### Computed linear thermal expansion coefficient at 300 K and Young's modulus for a set of crystals with the antifluorite structure

We begin with a table of 7 crystals with the antifluorite structure and their linear thermal expansion coefficient at 300 K and Young's modulus. The values come from calculations with PBE, carried out in VASP.

| crystal | linear thermal expansion at 300 K (×10⁻⁶/K) | Young's modulus (GPa) |
|---|---|---|
| Ir2P | 8.53 | 255.0 |
| Mg2Ge | 16.24 | 100.2 |
| Al2Au | 11.44 | 102.5 |
| Be2C | 6.81 | 499.1 |
| Li2S | 23.55 | 77.8 |
| Na2O | 27.88 | 74.5 |
| Na2S | 26.34 | 44.6 |

The Young's modulus and the linear thermal expansion coefficient at 300 K tend to move in opposite directions: where the Young's modulus is higher, the linear thermal expansion coefficient at 300 K is mostly smaller. Na2O and Na2S are one example that goes against this tendency. Na2O has the higher Young's modulus (74.5 GPa against 44.6 GPa), but its linear thermal expansion coefficient at 300 K is larger: 27.88 ×10⁻⁶/K against 26.34 ×10⁻⁶/K. The Young's modulus ranges from 44.6 GPa for Na2S to 499.1 GPa for Be2C.